Let us work through a set of 9 crystals with the half-Heusler structure. Their volume per atom and density were calculated with SIESTA 5.4.2 at the PW91 level and are listed below. The mean atomic mass listed here follows from the formula and does not depend on the calculations.

```
crystal,volume per atom (Å³),density (g/cm³),mean atomic mass (u)
YPtBi,25.59,10.665,164.3
ScPtBi,23.37,10.636,149.7
NaLiS,20.22,1.697,20.7
ZnNiSb,17.75,7.665,81.9
TiNiSb,17.69,7.144,76.1
PtMoSi,17.44,10.126,106.4
MnNiSb,17.38,7.496,78.5
HfNiSi,16.21,9.060,88.4
CoMoSi,14.28,7.094,61.0
```

The density ranges from 1.697 g/cm³ for NaLiS up to 10.665 g/cm³ for YPtBi. Sorted by mean atomic mass, the crystals stand in the same order as sorted by density, with no exceptions. Among the crystals, 3 contain platinum. Their density averages 10.476 g/cm³, and that of the other crystals averages 6.693 g/cm³.